Table of maximum shift of a host atom and defect formation energy for copper interstitials

The following table holds results for 12 copper interstitials, namely their maximum shift of a host atom and defect formation energy. These were computed with MACE-MPA-0 in MACE.

| crystal | crystal structure | defect | max. shift of a host atom (Å) | defect formation energy (eV) |
|---|---|---|---|---|
| SiGe | Pmma | Cu interstitial, cell of 33 atoms | 0.05 | 1.352 |
| AlGa2N3 | Cm | Cu interstitial, cell of 37 atoms | 0.16 | 4.353 |
| CaLaCu4Ge4 | C2/m | Cu interstitial, cell of 31 atoms | 0.44 | 1.713 |
| MgS | rock salt | Cu interstitial, cell of 33 atoms | 0.27 | 2.239 |
| Na4SnO4 | P-1 | Cu interstitial, cell of 37 atoms | 1.22 | 1.551 |
| Mg2TiGeO6 | R3 | Cu interstitial, cell of 41 atoms | 0.33 | 3.096 |
| Si2GeO6 | C2 | Cu interstitial, cell of 55 atoms | 0.11 | 2.117 |
| Sn | diamond | Cu interstitial, cell of 33 atoms | 0.05 | 1.080 |
| Ga3InSb3As | Amm2 | Cu interstitial, cell of 33 atoms | 0.25 | 0.983 |
| GaIn3P4 | P-4m2 | Cu interstitial, +1.6% biaxial strain in the (001) plane, cell of 33 atoms | 0.07 | 1.264 |
| Al2Cu | CdI2 type | Cu interstitial, cell of 28 atoms | 0.32 | 1.255 |
| GeC | P6_3mc | Cu interstitial, cell of 33 atoms | 0.09 | 3.900 |

For these crystals, the maximum shift of a host atom does not follow the defect formation energy in any clear way. The two ends of the defect formation energy column are the Cu interstitial in AlGa2N3, whose value of 4.353 eV is the highest, and the Cu interstitial in Ga3InSb3As, whose value of 0.983 eV is the lowest.

Defect energies in this workflow are for neutral defects, where atoms are exchanged with the pure elements.